What follows are the calculated effective electron mass and maximum zone-centre phonon frequency without LO shift of 8 crystals of space group Fm-3m. The method was r2SCAN, and the program was VASP.

| crystal | electron mass (mₑ) | max. phonon at Γ, no LO shift (cm⁻¹) |
|---|---|---|
| Ba2BiAsO6 | 0.31 | 694.33 |
| K3Bi | 0.10 | 112.24 |
| Cs2TeI6 | 0.31 | 156.80 |
| Ba2BiPO6 | 0.42 | 740.05 |
| Cs2SnI6 | 0.25 | 158.23 |
| Mg2FeH6 | 0.91 | 1983.90 |
| Cs2SiF6 | 0.52 | 726.21 |
| Rb2SiF6 | 0.53 | 732.68 |

Look down the table, and a pattern appears. A larger effective electron mass generally goes with a higher maximum zone-centre phonon frequency without LO shift. Cs2TeI6 and Cs2SnI6 break the pattern. The effective electron mass of Cs2TeI6, 0.31 mₑ, is larger than the 0.25 mₑ of Cs2SnI6. Even so, its maximum zone-centre phonon frequency without LO shift is lower: 156.80 cm⁻¹ against 158.23 cm⁻¹. Of all the crystals here, Mg2FeH6 has the largest effective electron mass, at 0.91 mₑ. K3Bi has the smallest, at 0.10 mₑ.